# Summary of maximum gap near the Fermi level and distance to the site's neighbours in point defects in crystals that contain silicon

Below are maximum gap near the Fermi level and distance to the site's neighbours of 17 point defects in crystals that contain silicon, all computed with PBEsol using VASP 6.6.1.

\begin{tabular}{lrrrr}
\hline
crystal & crystal structure & defect & max. gap near the Fermi level (eV) & mean distance to neighbours (Å) \\
\hline
Si5Ge & I-4m2 & Al-doped, cell of 30 atoms & 0.40 & 2.43 \\
VCoNiSi3 & R3m & Ti-doped, cell of 24 atoms & 0.29 & 2.36 \\
ZrSiC2 & R3m & P-doped, cell of 28 atoms & 0.96 & 2.33 \\
HfSiO4 & I4\_1/amd & Sc-doped, cell of 36 atoms & 5.26 & 2.21 \\
Mg2SiGeN4 & Pc & 6.25\% S & 3.04 & 2.21 \\
SnSiO4 & Cmmm & Bi-doped, +2\% biaxial strain in the (001) plane, cell of 24 atoms & 0.99 & 2.17 \\
Si3Sn3N8 & P-6 & S-doped, cell of 28 atoms & 0.94 & 2.17 \\
NbSi2BiO8 & I-4m2 & P-doped, cell of 36 atoms & 0.46 & 2.14 \\
SiGeO4 & C222\_1 & Bi-doped, cell of 24 atoms & 3.17 & 2.11 \\
SiO2 & P4\_2/mnm & P-doped, cell of 24 atoms & 1.35 & 2.08 \\
SiC & wurtzite & 12.5\% Sb, −0.75\% biaxial strain in the (0001) plane & 1.54 & 2.07 \\
Si2GeO6 & C2 & In-doped, cell of 36 atoms & 4.19 & 2.01 \\
Si3GeO8 & Cmmm & F-doped, cell of 24 atoms & 2.73 & 2.00 \\
ZnSiO3 & R32 & 12.5\% Al & 3.26 & 1.92 \\
Si4SnC5 & P3m1 & 20\% N & 0.29 & 1.90 \\
SiC3 & R3m & N-doped, −0.75\% biaxial strain in the (0001) plane, cell of 28 atoms & 0.36 & 1.86 \\
Si3N4 & I-43d & 12.5\% O & 3.09 & 1.81 \\
\hline
\end{tabular}

Across these crystals, the distance to the site's neighbours says little about the maximum gap near the Fermi level. Values of distance to the site's neighbours run from 1.81 Å (Si3N4 with 12.5% O) up to 2.43 Å (Al-doped Si5Ge).